Listed are 7 crystals that contain oxygen with their mean nearest-neighbour distance and density, as calculated with PET-OMat-S in UPET.

```
crystal             mean nearest-neighbour distance (Å)  density (g/cm³)
MnAlBi2O6 (R3)                                   2.0315             8.17
ReMoO6 (P42_12)                                  1.8431             5.68
Sr2RuSnO6 (P4/mmm)                               2.1720             6.16
NbWO5 (Pmmm)                                     1.9635             5.90
NbAlO4 (C2/m)                                    1.8810             4.17
SrYCoO4 (Cmcm)                                   2.0423             5.83
Nb2O5 (P2/m)                                     1.9504             4.37
```

Mean nearest-neighbour distance and density tend to rise together, a larger mean nearest-neighbour distance mostly going with a higher density. Sr2RuSnO6 departs from this: its mean nearest-neighbour distance is larger than that of MnAlBi2O6 (2.1720 Å against 2.0315 Å), yet its density is lower (6.16 g/cm³ against 8.17 g/cm³).

The 3 crystals that contain niobium have a mean density of 4.81 g/cm³, the others one of 6.46 g/cm³. Among these crystals the density is highest for MnAlBi2O6 (8.17 g/cm³) and lowest for NbAlO4 (4.17 g/cm³).